Below are maximum shift of a host atom and outward shift of the neighbours for 8 point defects in crystals that contain sulfur. These are calculated values, obtained with r2SCAN+rVV10 in VASP.

```
crystal     crystal structure                                      defect  max. shift of a host atom (Å)  mean outward shift of neighbours (Å)
TaWTeS3                  P3m1          Te-on-W antisite, cell of 24 atoms                            0.3                                  0.22
ZrHf2Se4S2               P3m1  S vacancy (next to 3 Zr), cell of 35 atoms                            0.1                                  0.07
NiPS3                    C2/m          S-on-Ni antisite, cell of 30 atoms                            0.6                                  0.19
CoC2S2N2                 C2/m                 N vacancy, cell of 27 atoms                            1.1                                 -0.96
PdSeS                  Pca2_1                 S vacancy, cell of 23 atoms                            0.5                                 -0.15
ZrSnS4                   P2/m                Zr vacancy, cell of 23 atoms                            0.9                                 -0.22
WTeS                    P-6m2  W vacancy (next to 6 Te), cell of 35 atoms                            0.1                                 -0.09
Pt3Se4S2                 C2/m          Pt-on-S antisite, cell of 27 atoms                            0.6                                 -0.16
```

A larger maximum shift of a host atom tends to go with a smaller outward shift of the neighbours. This is a tendency, not a strict rule. Compare the S-on-Ni antisite in NiPS3 with the W vacancy in WTeS. The maximum shift of a host atom is 0.6 Å for the S-on-Ni antisite in NiPS3 and 0.1 Å for the W vacancy in WTeS. The outward shift of the neighbours is 0.19 Å for the S-on-Ni antisite in NiPS3 and -0.09 Å for the W vacancy in WTeS, so the S-on-Ni antisite in NiPS3 has the larger outward shift of the neighbours despite its larger maximum shift of a host atom.